### Results for films with (100) faces: mean nearest-neighbour distance and surface energy

We calculated the mean nearest-neighbour distance and surface energy of 18 films with (100) faces with PET-OMAD-S+D3(BJ), using UPET 0.3.1. The values are collected below.

```
crystal           crystal structure    film  mean nearest-neighbour distance (Å)  surface energy (J/m²)
GaAlN2(100)                  Pmn2_1   6.3 Å                               1.8375                  2.509
Na3VO4(100)                   I-42m   7.5 Å                               1.8874                  1.107
ScNbO4(100)                  Pmn2_1  10.2 Å                               1.9043                  1.375
ScGaN2(100)                  Pmn2_1   6.7 Å                               1.9181                  1.878
Ga2InN3(100)                 Cmc2_1   9.9 Å                               1.9286                  2.139
Mg3Zn2HgO6(100)                  C2   9.8 Å                               1.9421                  1.454
CaTa2O6(100)               P4_2/mnm   9.8 Å                               1.9493                  1.283
HfO2(100)                    Pca2_1  10.4 Å                               2.0034                  1.974
Sc3Ga2N5(100)                  C2/m   9.0 Å                               2.0223                  3.309
Sr2MgB2S6(100)                 C2/m   9.7 Å                               2.0791                  0.743
Al4GaP5(100)                   Imm2   3.9 Å                               2.2900                  1.078
Al3Ga2As3P2(100)               Imm2   4.0 Å                               2.3375                  0.947
Mg4CdS5(100)                  I-4m2   4.0 Å                               2.3695                  0.710
Al3In2As5(100)                 Imm2   8.3 Å                               2.4692                  0.917
IrSbTe(100)                  Pca2_1  12.8 Å                               2.5804                  1.709
NaZnAs(100)                  P4/nmm  10.3 Å                               2.6254                  0.928
Zn3Hg2Te5(100)                I-4m2   8.8 Å                               2.6288                  0.479
Al4GaSb5(100)                  Imm2   8.7 Å                               2.6368                  0.833
```

The surface energy and the mean nearest-neighbour distance tend to move in opposite directions: where the surface energy is higher, the mean nearest-neighbour distance is usually smaller. Sc3Ga2N5(100) goes against this tendency. Its surface energy is higher than that of Na3VO4(100) (3.309 J/m² against 1.107 J/m²), yet its mean nearest-neighbour distance is larger (2.0223 Å against 1.8874 Å). IrSbTe(100) and Sr2MgB2S6(100) also go against the trend: IrSbTe(100) has the higher surface energy (1.709 J/m² against 0.743 J/m²), yet its mean nearest-neighbour distance is larger than that of Sr2MgB2S6(100) (2.5804 Å against 2.0791 Å).